All entries in the table below, the maximum gap near the Fermi level and defect formation energy of 13 sulfur vacancies, are results of calculations with PBE performed in GPAW 26.7.0.

```
crystal     crystal structure                                                      defect  max. gap near the Fermi level (eV)  defect formation energy (eV)
Zn4TeSeS2                 R3m                   S vacancy (site 2 of 2), cell of 31 atoms                               0.518                          3.49
Zn3Cd2SeS4                R3m         S vacancy (next to 1 Cd and 3 Zn), cell of 29 atoms                               1.366                          3.05
MgZn2Cd3S6               P3m1                   S vacancy (site 1 of 6), cell of 35 atoms                               1.290                          3.03
WMoS4                       –   S vacancy (next to 2 Mo and 1 W), sheet, cell of 35 atoms                               1.055                          2.74
Cd3SeS2                  P3m1                   S vacancy (site 2 of 2), cell of 23 atoms                               1.067                          2.74
MgCdS2                   P3m1         S vacancy (next to 3 Cd and 1 Mg), cell of 35 atoms                               1.885                          2.69
Zn2CdS3                  P3m1                   S vacancy (site 4 of 6), cell of 35 atoms                               1.558                          2.12
ZnS               zinc blende                                 S vacancy, cell of 31 atoms                               2.215                          1.99
Bi3SbTe3S3                  –  S vacancy (next to 5 Bi and 1 Sb), sheet, cell of 19 atoms                               0.556                          1.66
SnS2                    Fd-3m                                 S vacancy, cell of 23 atoms                               0.496                          1.37
MoS2                        –                          S vacancy, sheet, cell of 35 atoms                               1.055                          1.33
CsSb2S4                   P-1                   S vacancy (site 4 of 4), cell of 27 atoms                               1.326                          1.25
Zr2TiSnS8                C2/m         S vacancy (next to 1 Sn and 2 Zr), cell of 23 atoms                               0.603                          1.14
```

- The maximum gap near the Fermi level spans a range from 0.496 eV for the S vacancy in SnS2 to 2.215 eV for the S vacancy in ZnS.
- The maximum gap near the Fermi level does not follow the defect formation energy in any recognisable way across this set.
- The S vacancy in Cd3SeS2 and the S vacancy in MgCdS2 have almost equal defect formation energy, 2.74 eV and 2.69 eV, yet their maximum gap near the Fermi level is quite different: 1.067 eV for the first and 1.885 eV for the second.

Defect energies are for neutral defects, with atoms exchanged with the pure elements.